## Calculated values of volume per atom, density and formation energy across crystals that contain bismuth

Below we give the volume per atom, density and formation energy for 13 crystals that contain bismuth, as calculated with MACE-MPA-0 in MACE 0.3.16. Unlike the other columns, the mean atomic mass is not a calculated result. It follows from the formula alone.

| crystal | mean atomic mass (u) | volume per atom (Å³) | density (g/cm³) | formation energy (eV/atom) |
|---|---|---|---|---|
| ZnSiBi2 (R3m) | 127.9 | 31.2 | 6.800 | 0.246 |
| K2AuBi (Cmcm) | 121.0 | 36.8 | 5.467 | -0.444 |
| SrMg2Bi2 (P-3m1) | 110.8 | 32.6 | 5.648 | -0.587 |
| Y2Ni2BiSb (R3m) | 104.3 | 22.3 | 7.779 | -0.791 |
| Ba10Al10InBi (Pmm2) | 89.4 | 32.8 | 4.521 | -0.344 |
| Ba2TaBiO6 (Amm2) | 76.1 | 17.3 | 7.285 | -2.609 |
| Cd2Ag3BiO6 (C2/m) | 71.1 | 16.6 | 7.093 | -0.835 |
| GaInBi2O6 (R3) | 69.8 | 14.3 | 8.139 | -1.508 |
| ScInBi2O6 (R3) | 67.4 | 14.6 | 7.659 | -2.030 |
| Cu3BiO4 (I-42m) | 58.0 | 12.0 | 8.047 | -0.759 |
| AlBiO3 (C2/m) | 56.8 | 13.1 | 7.181 | -2.063 |
| K4BiSbO5 (Amm2) | 51.6 | 23.2 | 3.697 | -1.465 |
| K4BiPO5 (Amm2) | 43.3 | 23.3 | 3.081 | -1.617 |

The density ranges from 3.081 g/cm³ for K4BiPO5 to 8.139 g/cm³ for GaInBi2O6. A larger volume per atom mostly goes with a lower density in this set.

One exception is K2AuBi: its volume per atom is larger than that of K4BiPO5 (36.8 Å³ against 23.3 Å³), yet its density is higher (5.467 g/cm³ against 3.081 g/cm³). Density is the mean atomic mass divided by the volume per atom. For K2AuBi the mean atomic mass reaches 121.0 u, against 43.3 u for K4BiPO5, and this more than compensates for its larger volume per atom, so K2AuBi is the denser crystal. We split the table into the 3 crystals that contain potassium and the others. Their mean density is 4.082 g/cm³ and 7.015 g/cm³, respectively.